## Density of states near the Fermi level, volume per atom and Fermi velocity for a set of crystals of the CsCl type

This file holds density of states near the Fermi level, volume per atom and Fermi velocity for 11 crystals of the CsCl type. The values come from HSE06 calculations run in VASP 6.6.1. The column for mean atomic mass is taken from the formula. No calculation was needed for it.

```
crystal	DOS within 0.2 eV of the Fermi level (states/eV per atom)	volume per atom (Å³)	mean atomic mass (u)	mean Fermi velocity (×10⁵ m/s)
TaPt	1.0	16.7	188	5.5
AuPd	0.4	16.3	152	7.0
PtRu	0.8	14.5	148	6.8
NbPt	1.0	16.7	144	5.8
SnTe	0.5	28.8	123	8.5
TiPt	0.9	15.7	121	5.4
AgRu	0.8	15.2	104	6.7
GaRu	0.5	13.4	85	8.2
CdO	0.2	12.1	64	1.4
MnSi	0.6	10.4	42	6.2
TiSi	1.0	14.7	38	3.4
```

The volume per atom is largest for SnTe and smallest for MnSi. The values are 28.8 Å³ and 10.4 Å³. In most cases, the mean atomic mass is higher where the volume per atom is larger. This is a tendency, not a rule. SnTe is an exception. Its volume per atom is larger than that of AuPd (28.8 Å³ against 16.3 Å³). Yet its mean atomic mass is lower: 123 u against 152 u. TiPt and PtRu also break the trend. Volume per atom: 15.7 Å³ for TiPt, 14.5 Å³ for PtRu. Mean atomic mass: 121 u for TiPt, 148 u for PtRu. So TiPt has the larger volume per atom but the lower mean atomic mass. Compare PtRu (volume per atom 14.5 Å³, mean atomic mass 148 u) with TiSi (volume per atom 14.7 Å³, mean atomic mass 38 u). The volume per atom is close, the mean atomic mass is clearly different.